**Calculated longitudinal speed of sound and volume per atom for crystals that contain arsenic**

For 17 crystals that contain arsenic, longitudinal speed of sound and volume per atom were computed with PET-OMat-S, using UPET, and are collected below.

```json
[
  {"crystal": "Al5Ga2InAs2N6", "structure": "Imm2", "longitudinal speed of sound (km/s)": 6.576, "volume per atom (Å³)": 14.1},
  {"crystal": "SrMg2AsP", "structure": "P3m1", "longitudinal speed of sound (km/s)": 5.502, "volume per atom (Å³)": 24.5},
  {"crystal": "In5As2N3", "structure": "I-4m2", "longitudinal speed of sound (km/s)": 4.359, "volume per atom (Å³)": 20.8},
  {"crystal": "Ga4In4BiSb3As4", "structure": "R3m", "longitudinal speed of sound (km/s)": 3.750, "volume per atom (Å³)": 30.2},
  {"crystal": "IrAs3", "structure": "Im-3", "longitudinal speed of sound (km/s)": 4.989, "volume per atom (Å³)": 19.9},
  {"crystal": "KNa2As", "structure": "Heusler", "longitudinal speed of sound (km/s)": 3.649, "volume per atom (Å³)": 25.8},
  {"crystal": "Ni2AsP", "structure": "P-6m2", "longitudinal speed of sound (km/s)": 5.576, "volume per atom (Å³)": 13.4},
  {"crystal": "CaBe2AsP", "structure": "C2/m", "longitudinal speed of sound (km/s)": 6.597, "volume per atom (Å³)": 17.0},
  {"crystal": "AlGa6As4P3", "structure": "R3m", "longitudinal speed of sound (km/s)": 5.263, "volume per atom (Å³)": 22.5},
  {"crystal": "Ga5AsP4", "structure": "R3m", "longitudinal speed of sound (km/s)": 5.640, "volume per atom (Å³)": 21.4},
  {"crystal": "In4SbAsP2", "structure": "C2", "longitudinal speed of sound (km/s)": 4.016, "volume per atom (Å³)": 29.6},
  {"crystal": "Mg6SnAs", "structure": "Amm2", "longitudinal speed of sound (km/s)": 4.093, "volume per atom (Å³)": 22.5},
  {"crystal": "Ga2In4As3P3", "structure": "Cm", "longitudinal speed of sound (km/s)": 4.485, "volume per atom (Å³)": 26.0},
  {"crystal": "In4AsP3", "structure": "P-43m", "longitudinal speed of sound (km/s)": 4.454, "volume per atom (Å³)": 27.2},
  {"crystal": "AlBAs2", "structure": "P3m1", "longitudinal speed of sound (km/s)": 6.252, "volume per atom (Å³)": 18.7},
  {"crystal": "Al4In2As5P", "structure": "Cm", "longitudinal speed of sound (km/s)": 5.140, "volume per atom (Å³)": 24.8},
  {"crystal": "ZnAg2HgAs2S6", "structure": "P1", "longitudinal speed of sound (km/s)": 3.231, "volume per atom (Å³)": 22.8}
]
```

Of all entries, Ga4In4BiSb3As4 comes out with the largest volume per atom (30.2 Å³) and Ni2AsP with the smallest volume per atom (13.4 Å³). Set side by side, longitudinal speed of sound and volume per atom mostly run against each other, a higher longitudinal speed of sound going with a smaller volume per atom. An exception is SrMg2AsP against In5As2N3. Its longitudinal speed of sound is higher (5.502 km/s against 4.359 km/s), yet its volume per atom is larger (24.5 Å³ against 20.8 Å³). Similar longitudinal speed of sound does not mean similar volume per atom here. In4SbAsP2 (4.016 km/s) and Mg6SnAs (4.093 km/s) reach 29.6 Å³ and 22.5 Å³ respectively.